Calculation results for sheets that contain sulfur, density of states near the Fermi level and work function

VASP was used with LDA to calculate the density of states near the Fermi level and work function of 13 sheets that contain sulfur. The table gives the results. The structures used here come from an earlier relaxation with PBE+D3(BJ).

```
crystal                      form  DOS within 0.2 eV of the Fermi level (states/eV per atom)  work function (eV)
NbSbS4                   3 layers                                                      0.176               5.816
NbSnS4                   4 layers                                                      0.429               5.986
NbMo2S6                  2 layers                                                      0.436               6.281
HfTeS      turned 180°, S over Hf                                                      0.342               5.554
TaSn2SeS5            single layer                                                      0.212               6.032
ReSeS                    4 layers                                                      0.604               4.518
ReWS4                single layer                                                      0.487               4.611
MnS2       turned 180°, S over Mn                                                      0.539               6.015
TiS2                     5 layers                                                      0.205               6.065
NbSnSe2S2                2 layers                                                      0.431               5.775
NbS2                     2 layers                                                      0.828               6.354
ReWMo2S8                 2 layers                                                      0.424               4.369
ReMoS4                   2 layers                                                      0.478               4.660
```

The work function is largest for NbS2 and smallest for ReWMo2S8. The values are 6.354 eV and 4.369 eV. The density of states near the Fermi level and the work function are not clearly related here.

4 crystals in the table contain rhenium. Their mean work function is 4.540 eV. The others average 5.986 eV. NbSnSe2S2 and ReWMo2S8 have nearly the same density of states near the Fermi level, 0.431 states/eV per atom and 0.424 states/eV per atom. Their work function differs clearly, 5.775 eV against 4.369 eV.